For 8 crystals that contain hydrogen, the mean nearest-neighbour distance, density and band gap were calculated with r2SCAN using GPAW 26.7.0, and the results are given in the following table.

| crystal | mean nearest-neighbour distance (Å) | density (g/cm³) | band gap (eV) |
|---|---|---|---|
| MgH4Cl2O2 (C2/m) | 1.370 | 1.9 | 6.1 |
| KH (rock salt) | 2.819 | 1.5 | 3.9 |
| Cs3RbH4 (Pm-3m) | 3.152 | 3.2 | 2.2 |
| SrH2 (fluorite) | 2.540 | 3.0 | 1.3 |
| AlGa3H12 (R-3m) | 1.737 | 2.1 | 1.2 |
| Ag2PdH2 (I4/mmm) | 1.802 | 9.3 | 0.0 |
| Li2PdH2 (I4/mmm) | 1.791 | 4.1 | 0.0 |
| LiZnH2 (P4/mmm) | 1.912 | 3.4 | 0.0 |

The table showed a tendency for the density to be lower in crystals where the band gap was larger. Compared with AlGa3H12, Cs3RbH4 had a larger band gap, 2.2 eV against 1.2 eV, and yet a higher density, 3.2 g/cm³ against 2.1 g/cm³, contrary to the tendency.